### Substitution energy, maximum atomic spin moment and maximum gap near the Fermi level of point defects in crystals that contain tantalum

Logged here are 9 point defects in crystals that contain tantalum with their substitution energy, maximum atomic spin moment and maximum gap near the Fermi level, computed at the PBE level using Quantum ESPRESSO 7.5.

```
crystal,crystal structure,defect,substitution energy (eV),max. spin moment of an atom (μB),max. gap near the Fermi level (eV)
Ta3Al3N8,R-3m,"C-doped, cell of 28 atoms",3.9,0.40,0.30
Li2TaNbO6,R3,"Pt-doped, cell of 40 atoms",6.8,0.65,0.77
TaNbO5,Pmn2_1,"N-doped, cell of 28 atoms",4.6,0.53,0.84
LaTaO4,Cmc2_1,"P-doped, cell of 24 atoms",6.9,0.38,1.40
TaInSi2O8,I-4m2,"Pb-doped, cell of 48 atoms",3.0,0.19,1.66
ScTaPb2O6,Amm2,"Al-doped, cell of 30 atoms",-0.5,0.10,1.88
LaTi2TaO8,I-4m2,"Ga-doped, cell of 36 atoms",5.8,0.09,2.75
Sr2TaGaO6,I4/m,"N-doped, cell of 40 atoms",5.2,0.47,3.48
LiTaO3,R3c,"Hf-doped, cell of 40 atoms",1.1,0.09,3.66
```

By and large, the maximum gap near the Fermi level falls as the maximum atomic spin moment rises. Crystals whose maximum atomic spin moment is larger tend to have a maximum gap near the Fermi level that is smaller. N-doped Sr2TaGaO6 goes against this: its maximum atomic spin moment is larger than that of Pb-doped TaInSi2O8 (0.47 μB against 0.19 μB), yet its maximum gap near the Fermi level is larger (3.48 eV against 1.66 eV). A further case: N-doped TaNbO5 has a larger maximum atomic spin moment than C-doped Ta3Al3N8 (0.53 μB as opposed to 0.40 μB), and yet the maximum gap near the Fermi level of N-doped TaNbO5, 0.84 eV, is larger than that of C-doped Ta3Al3N8, 0.30 eV.